For 11 crystals that contain selenium, the volume per atom and density were calculated with PBE, using the unnamed plane-wave code, and the results are collected in the following table.

```
crystal   structure  volume per atom (Å³)  density (g/cm³)
Mg5Se            Cm                  23.5             2.36
Be3CdSe4      I-42m                  20.0             4.73
Ga3Se2        P-3m1                  24.5             4.98
Mg2CdSe3     I4/mmm                  21.9             5.03
ScSbSe3      P4/mmm                  26.5             5.06
Zn2CdSe3     P6_3mc                  25.6             5.20
Cd2Se5         I4/m                  27.7             5.32
Si2Bi2Se     Cmc2_1                  31.7             5.80
CdSe      rock salt                  23.6             6.73
TlSe2        P6/mmm                  28.7             6.98
BiAsSe         P4mm                  28.0             7.17
```

As the density increases, the volume per atom mostly increases too. Not every pair follows this pattern. For CdSe the density is 6.73 g/cm³ and for ScSbSe3 it is 5.06 g/cm³, so CdSe has the higher density, yet the volume per atom of CdSe, 23.6 Å³, is smaller than the 26.5 Å³ of ScSbSe3.

Dividing the mean atomic mass, in u, by the volume per atom, in Å³, and multiplying by 1.6605 gives the density in g/cm³. Averaged over the 5 crystals that contain cadmium, the volume per atom is 23.8 Å³. For the remaining crystals the mean is 27.1 Å³. Of the crystals listed, Si2Bi2Se has the largest volume per atom, 31.7 Å³, and Be3CdSe4 the smallest, 20.0 Å³.

Volumes calculated with PBE are usually slightly larger than measured ones, so the densities come out slightly too low.